Net spin moment per atom outside the frozen 4f shells and volume per atom for a set of crystals of three elements: calculated values

For 12 crystals of three elements, the net spin moment per atom outside the frozen 4f shells and volume per atom were calculated with PBE using VASP. The results are collected in the following table. The mean atomic mass requires no calculation of the crystal, as it is fixed by the chemical formula.

```
crystal     structure  net moment per atom, without frozen 4f (μB)  volume per atom (Å³)  mean atomic mass (u)
Pr6Fe4Pt13      Im-3m                                        0.599                 19.83                 156.7
Nd2Fe2Pb       P4/mbm                                        0.767                 23.22                 121.5
Pr3GaCo3         Cmcm                                        0.000                 20.85                  95.6
Ho3TmMn8           Cm                                        0.000                 16.63                  91.9
DyFe9Pb2       P4/mbm                                        1.692                 15.15                  90.0
TbGa4Fe          Cmcm                                        0.000                 17.47                  82.3
HoCo4C         P6/mmm                                        0.473                 11.96                  68.8
Tb3Fe2Si7        Cmmm                                        0.000                 16.89                  65.4
Tb2Fe17C         C2/m                                        1.868                 13.05                  64.0
Nd5Co19B6      P6/mmm                                        0.484                 12.50                  63.5
Dy2Fe17C3        R-3m                                        1.555                 12.14                  59.6
NdFe4C4        P4_2/n                                        0.289                  9.96                  46.2
```

For the crystals listed, the net spin moment per atom outside the frozen 4f shells gives no reliable indication of the volume per atom. Averaged over the 8 crystals that contain iron, the net spin moment per atom outside the frozen 4f shells is 0.846 μB. For the others, the average is 0.239 μB.

Calculations with PBE commonly produce slightly enlarged volumes and, as a consequence, slightly low densities.